## Calculated band gap, volume per atom and density for crystals of space group I-42d that contain nitrogen

Calculations with LDA in VASP 6.6.1 gave the band gap, volume per atom and density listed here. The table holds 13 crystals of space group I-42d that contain nitrogen. The mean atomic mass is not a calculated result. It follows from the formula.

\begin{tabular}{lrrrr}
\hline
crystal & band gap (eV) & volume per atom (Å³) & mean atomic mass (u) & density (g/cm³) \\
\hline
CuBiN2 & 0.00 & 14.026 & 75.1 & 8.9 \\
Hf2GeN4 & 1.45 & 12.282 & 69.4 & 9.4 \\
BePbN2 & 0.22 & 11.643 & 61.1 & 8.7 \\
TiCdN2 & 1.70 & 13.356 & 47.1 & 5.9 \\
Si2PbN4 & 1.03 & 11.649 & 45.6 & 6.5 \\
AgPN2 & 2.11 & 10.623 & 41.7 & 6.5 \\
CuAsN2 & 0.00 & 10.811 & 41.6 & 6.4 \\
HfSi2N4 & 3.19 & 10.104 & 41.5 & 6.8 \\
ZrSi2N4 & 2.91 & 10.248 & 29.1 & 4.7 \\
CaTiN2 & 2.53 & 13.576 & 29.0 & 3.5 \\
Si2GeN4 & 3.30 & 10.075 & 26.4 & 4.4 \\
TiSi2N4 & 1.83 & 10.256 & 22.9 & 3.7 \\
MgSiN2 & 3.37 & 10.403 & 20.1 & 3.2 \\
\hline
\end{tabular}

- As a rule, a higher density comes with a higher mean atomic mass. The rule is not strict.
- HfSi2N4 and TiCdN2 are one exception. The density of HfSi2N4 is higher (6.8 g/cm³ against 5.9 g/cm³). But its mean atomic mass is lower (41.5 u against 47.1 u).
- Density is mean atomic mass divided by volume per atom. TiCdN2 has the heavier atoms, but also the larger volume per atom: 13.356 Å³ against 10.104 Å³ for HfSi2N4. The volume wins, and TiCdN2 is less dense.
- The density ranges from 3.2 g/cm³ for MgSiN2 to 9.4 g/cm³ for Hf2GeN4.
- The mean density is 4.4 g/cm³ for the 3 crystals that contain titanium, and 6.5 g/cm³ for the others.

Keep in mind that LDA usually gives band gaps smaller than the measured values.